Table of Poisson's ratio, longitudinal speed of sound, mean nearest-neighbour distance and Young's modulus for crystals of two elements

This table gives the Poisson's ratio, longitudinal speed of sound, mean nearest-neighbour distance and Young's modulus of 16 crystals of two elements. All values were calculated with PW91 using VASP.

```
crystal             Poisson's ratio  longitudinal speed of sound (km/s)  mean nearest-neighbour distance (Å)  Young's modulus (GPa)
GeSe (rock salt)               0.20                                 4.6                               2.8345                    107
SiGe5 (P-3m1)                  0.20                                 5.1                               2.4645                    109
SiGe (zinc blende)             0.20                                 6.2                               2.4310                    132
SiGe (wurtzite)                0.21                                 6.2                               2.4263                    129
InN (rock salt)                0.26                                 5.9                               2.3543                    235
SiSn5 (P-3m1)                  0.27                                 3.7                               2.7566                     55
NaBi (P4/mmm)                  0.28                                 2.7                               3.4472                     39
Bi5Sb3 (R3m)                   0.28                                 2.6                               3.0452                     42
Ni3Si (Cu3Au type)             0.29                                 6.6                               2.4822                    261
Ni3Ge (Cu3Au type)             0.31                                 5.8                               2.5328                    216
InN (wurtzite)                 0.31                                 5.4                               2.1837                    138
NbN (rock salt)                0.32                                 7.6                               2.2288                    327
HgS (zinc blende)              0.36                                 3.2                               2.6003                     42
CuCl (zinc blende)             0.40                                 3.9                               2.3470                     30
Nb3W (P4/mmm)                  0.41                                 4.8                               2.8415                    109
AuPt (P4/mmm)                  0.42                                 3.4                               2.8461                     89
```

In this set, the longitudinal speed of sound is highest for NbN and lowest for Bi5Sb3. As a rule, though with some exceptions, I find a higher longitudinal speed of sound for crystals whose Young's modulus is higher. The tendency does not hold for Bi5Sb3 and CuCl. The Young's modulus of Bi5Sb3 is higher (42 GPa, against 30 GPa for CuCl). Its longitudinal speed of sound is lower (2.6 km/s, against 3.9 km/s). The 3 crystals that contain nitrogen have a mean longitudinal speed of sound of 6.3 km/s, compared with 4.5 km/s for the others.